**Computed values of density, mean nearest-neighbour distance, minimum optical phonon frequency and maximum zone-centre phonon frequency without LO shift across crystals that contain copper**

The following table contains 9 crystals that contain copper. For each, the density, mean nearest-neighbour distance, minimum optical phonon frequency and maximum zone-centre phonon frequency without LO shift were computed with SevenNet-l3i5 in SevenNet 0.13.0.

```json
[
  {"crystal": "CuAg2Sn (Heusler)", "density (g/cm³)": 9.10, "mean nearest-neighbour distance (Å)": 2.868, "min. optical phonon at Γ (cm⁻¹)": 85.08, "max. phonon at Γ, no LO shift (cm⁻¹)": 118.77},
  {"crystal": "CuAg2PdSn2 (Immm)", "density (g/cm³)": 8.93, "mean nearest-neighbour distance (Å)": 2.793, "min. optical phonon at Γ (cm⁻¹)": 50.49, "max. phonon at Γ, no LO shift (cm⁻¹)": 158.87},
  {"crystal": "CuPdPtSn (F-43m)", "density (g/cm³)": 12.56, "mean nearest-neighbour distance (Å)": 2.749, "min. optical phonon at Γ (cm⁻¹)": 94.18, "max. phonon at Γ, no LO shift (cm⁻¹)": 166.72},
  {"crystal": "Cu3Pd3Sn2 (R-3m)", "density (g/cm³)": 9.85, "mean nearest-neighbour distance (Å)": 2.660, "min. optical phonon at Γ (cm⁻¹)": 33.23, "max. phonon at Γ, no LO shift (cm⁻¹)": 204.35},
  {"crystal": "AlCuPbAs2 (Pmmm)", "density (g/cm³)": 5.68, "mean nearest-neighbour distance (Å)": 2.646, "min. optical phonon at Γ (cm⁻¹)": -51.67, "max. phonon at Γ, no LO shift (cm⁻¹)": 261.99},
  {"crystal": "Al4CuRh (P4/mmm)", "density (g/cm³)": 4.48, "mean nearest-neighbour distance (Å)": 2.539, "min. optical phonon at Γ (cm⁻¹)": -59.07, "max. phonon at Γ, no LO shift (cm⁻¹)": 379.19},
  {"crystal": "CuRhP (P-62m)", "density (g/cm³)": 8.62, "mean nearest-neighbour distance (Å)": 2.295, "min. optical phonon at Γ (cm⁻¹)": -109.82, "max. phonon at Γ, no LO shift (cm⁻¹)": 361.90},
  {"crystal": "Cu3As (ReO3 type)", "density (g/cm³)": 4.74, "mean nearest-neighbour distance (Å)": 2.266, "min. optical phonon at Γ (cm⁻¹)": -131.95, "max. phonon at Γ, no LO shift (cm⁻¹)": 346.67},
  {"crystal": "AlCuO2 (I-42d)", "density (g/cm³)": 4.47, "mean nearest-neighbour distance (Å)": 1.876, "min. optical phonon at Γ (cm⁻¹)": -89.33, "max. phonon at Γ, no LO shift (cm⁻¹)": 718.46}
]
```

The highest minimum optical phonon frequency in the table belongs to CuPdPtSn (94.18 cm⁻¹), the lowest to Cu3As (−131.95 cm⁻¹). There is a general tendency for the minimum optical phonon frequency to be higher in crystals with a larger mean nearest-neighbour distance. The tendency does not hold for CuAg2Sn and CuPdPtSn: with 2.868 Å the mean nearest-neighbour distance of CuAg2Sn is larger than the 2.749 Å of CuPdPtSn, while the minimum optical phonon frequency of CuAg2Sn, 85.08 cm⁻¹, is lower than that of CuPdPtSn, 94.18 cm⁻¹. Dividing the table into the 4 crystals that contain tin and the remainder gives mean minimum optical phonon frequencies of 65.75 cm⁻¹ and −88.37 cm⁻¹, respectively.

Where the table lists a negative phonon frequency, the value should be read as imaginary. Such a frequency shows that the structure, in its present form, is not stable.